We calculated the band gap, ionisation energy and electron affinity of 6 films that contain tin with optB88-vdW in VASP, and the table summarizes the results. Structural relaxation was done beforehand with PBE.

```json
[
  {"crystal": "SnC(110)", "crystal structure": "zinc blende", "film": "9.0 Å, H-capped", "band gap (eV)": 1.665, "ionisation energy (eV)": 4.794, "electron affinity (eV)": 3.1},
  {"crystal": "SnPb2Te2Se(10-10)", "crystal structure": "P-3m1", "film": "15.7 Å", "band gap (eV)": 0.474, "ionisation energy (eV)": 4.646, "electron affinity (eV)": 4.2},
  {"crystal": "GeSnSe2(11-20)", "crystal structure": "R3m", "film": "4.1 Å", "band gap (eV)": 1.062, "ionisation energy (eV)": 5.055, "electron affinity (eV)": 4.0},
  {"crystal": "SnPbSeS(11-20)", "crystal structure": "R3m", "film": "8.5 Å", "band gap (eV)": 1.024, "ionisation energy (eV)": 4.771, "electron affinity (eV)": 3.7},
  {"crystal": "SnPbTe3(11-20)", "crystal structure": "R3m", "film": "6.5 Å", "band gap (eV)": 0.313, "ionisation energy (eV)": 4.973, "electron affinity (eV)": 4.7},
  {"crystal": "GeSnTeSe(11-20)", "crystal structure": "R3m", "film": "8.5 Å", "band gap (eV)": 0.764, "ionisation energy (eV)": 5.030, "electron affinity (eV)": 4.3}
]
```

The band gap and the electron affinity tend to move in opposite directions here: a larger band gap usually comes with a smaller electron affinity. The trend does not hold for GeSnSe2(11-20) and SnPbSeS(11-20). The band gap is 1.062 eV for GeSnSe2(11-20) and 1.024 eV for SnPbSeS(11-20), while the electron affinity is 4.0 eV and 3.7 eV respectively, so the electron affinity of GeSnSe2(11-20) is larger.